This table reports calculated density and volume per atom for 9 crystals that contain selenium. The calculations were made with r2SCAN in VASP. The mean atomic mass is fixed by the formula of each crystal and is therefore not a calculated result.

```
crystal,structure,density (g/cm³),mean atomic mass (u),volume per atom (Å³)
Mg2Cu4Se3S3,P3m1,4.3,53.0,20.41
Mg2SnSe2S,I4mm,4.4,59.6,22.27
CsLuSeS,P2_1/m,5.9,104.7,29.63
Sn2TeSe,P4/nmm,6.2,111.0,29.91
TlSe,P6_3/mmc,7.0,141.7,33.38
GaHgSe2,I4/mcm,7.2,107.1,24.76
Bi2Se3,Pnma,7.3,131.0,29.71
Pb5SeS4,C2/m,7.6,124.3,27.21
PtSe2,Pnnm,9.3,117.7,21.01
```

Among these crystals, the volume per atom reaches its maximum of 33.38 Å³ for TlSe and its minimum of 20.41 Å³ for Mg2Cu4Se3S3. A higher mean atomic mass usually goes together with a larger volume per atom in this table. The tendency does not hold for PtSe2 and CsLuSeS. The mean atomic mass is 117.7 u for PtSe2 and 104.7 u for CsLuSeS, so it is higher for PtSe2, whereas the volume per atom of PtSe2 (21.01 Å³) is smaller than that of CsLuSeS (29.63 Å³).

Calculations of this kind do not show whether all of these crystals can be made, and some of them exist only on paper.